I ran 7 iodine-doped crystals through the unnamed code at the r2SCAN level. The table gives their distance to the site's neighbours and change in volume per atom.

```
crystal     crystal structure                                                              defect  mean distance to neighbours (Å)  change in volume (%)
GaCuS2                     Cm  I-doped, −1% biaxial strain in the (10-10) plane, cell of 32 atoms                            2.735                  3.55
Cu3AsS4                 I-42m                                           I-doped, cell of 32 atoms                            2.715                  3.43
TaSnS2               P6_3/mmc                                           I-doped, cell of 32 atoms                            2.784                  2.60
Cu3AsSe4                I-42m                                           I-doped, cell of 32 atoms                            2.745                  2.17
MnCd3Te4                 Pmm2                                           I-doped, cell of 32 atoms                            3.051                  1.57
GaTe                rock salt                                           I-doped, cell of 32 atoms                            3.061                  1.26
NaSc2AgTe4             P4/mmm                                           I-doped, cell of 32 atoms                            3.149                  0.98
```

- There is a rough inverse trend. A larger change in volume per atom mostly comes with a smaller distance to the site's neighbours.
- Compare I-doped GaCuS2 with I-doped Cu3AsS4. I-doped GaCuS2 has a larger change in volume per atom (3.55 % against 3.43 %). Its distance to the site's neighbours, though, is larger: 2.735 Å against 2.715 Å.
- The largest distance to the site's neighbours in the table belongs to I-doped NaSc2AgTe4 (3.149 Å). The smallest belongs to I-doped Cu3AsS4 (2.715 Å).
- The mean distance to the site's neighbours is 3.087 Å for the 3 crystals that contain tellurium. For all others it is 2.745 Å.